Table of volume per atom, density of states near the Fermi level and formation energy for crystals that contain zirconium

Calculations with r2SCAN in VASP gave the volume per atom, density of states near the Fermi level and formation energy of 8 crystals that contain zirconium, which are collected in the table below. The column of mean atomic mass followed from the formula alone and was not part of the calculated results. Whether every one of these crystals could be synthesised was not addressed by the calculations. Some were known only as hypothetical structures.

| crystal | structure | volume per atom (Å³) | DOS within 0.2 eV of the Fermi level (states/eV per atom) | formation energy (eV/atom) | mean atomic mass (u) |
|---|---|---|---|---|---|
| ZrV2 | cubic Laves | 16.45 | 2.053 | 0.0746 | 64.4 |
| ZrSi3Ge3C | P3m1 | 19.82 | 0.057 | -0.0500 | 50.7 |
| Zr5HfAgAu2 | Fmm2 | 21.02 | 0.475 | -0.3525 | 126.3 |
| Zr2InB | P6_3/mmc | 19.82 | 0.569 | -0.5315 | 77.0 |
| Zr2TaMoC4 | C2/m | 11.78 | 0.339 | -0.7443 | 63.4 |
| ZrCo2Si2 | I4/mmm | 13.28 | 0.440 | -0.7688 | 53.1 |
| ZrTa4C5 | R-3m | 11.48 | 0.269 | -0.8118 | 87.5 |
| ZrTiNb2N4 | I-4m2 | 10.80 | 0.452 | -1.5526 | 47.6 |

No crystal in the table exceeded Zr5HfAgAu2 in volume per atom (21.02 Å³), and none fell below ZrTiNb2N4 (10.80 Å³). On the whole, where the formation energy was higher, the volume per atom was larger too. One exception was ZrV2, whose formation energy of 0.0746 eV/atom was higher than the -0.3525 eV/atom of Zr5HfAgAu2, while its volume per atom, 16.45 Å³, was smaller than that of Zr5HfAgAu2, 21.02 Å³.